Crystals that contain antimony: effective hole mass and minimum direct gap

The table below covers 11 crystals that contain antimony. The effective hole mass and minimum direct gap in it were calculated with GLLB-SC, using GPAW. Before these calculations, the crystal structures had already been relaxed with r2SCAN+D3(BJ). Unlike the other values, the mean atomic mass doesn't come from a calculation. The formula fixes it.

| crystal | mean atomic mass (u) | hole mass (mₑ) | minimum direct gap (eV) |
|---|---|---|---|
| Sb2O3 (Fd-3m) | 58.30 | 1.7 | 5.2 |
| SbI3 (R-3) | 125.62 | 3.3 | 3.2 |
| SbI3 (P6_3) | 125.62 | 3.0 | 3.0 |
| BiSbS2I2 (Pmn2_1) | 108.11 | 0.7 | 2.9 |
| Sb4Se3S3 (Pmn2_1) | 82.01 | 0.9 | 1.9 |
| Sb4Te2Se3S (Cm) | 101.12 | 0.7 | 0.8 |
| Bi3SbTe6 (Pm) | 151.43 | 0.2 | 0.8 |
| Bi3SbTe5S (Cm) | 141.88 | 0.2 | 0.7 |
| BiSb3Te6 (Pm) | 133.99 | 0.2 | 0.7 |
| BiSbTe3 (C2/m) | 142.71 | 0.1 | 0.6 |
| BiSb3Se6 (Cm) | 104.81 | 0.3 | 0.5 |

For effective hole mass, the two ends are SbI3 (R-3) at 3.3 mₑ and BiSbTe3 at 0.1 mₑ. So effective hole mass and minimum direct gap tend to rise together, and a larger effective hole mass generally means a larger minimum direct gap. Against the trend, BiSb3Se6 has a larger effective hole mass than Bi3SbTe6, 0.3 mₑ against 0.2 mₑ, and a minimum direct gap that is smaller, 0.5 eV against 0.8 eV. For the effective hole mass, the 3 crystals that contain iodine give a mean of 2.3 mₑ, and all the others a mean of 0.5 mₑ.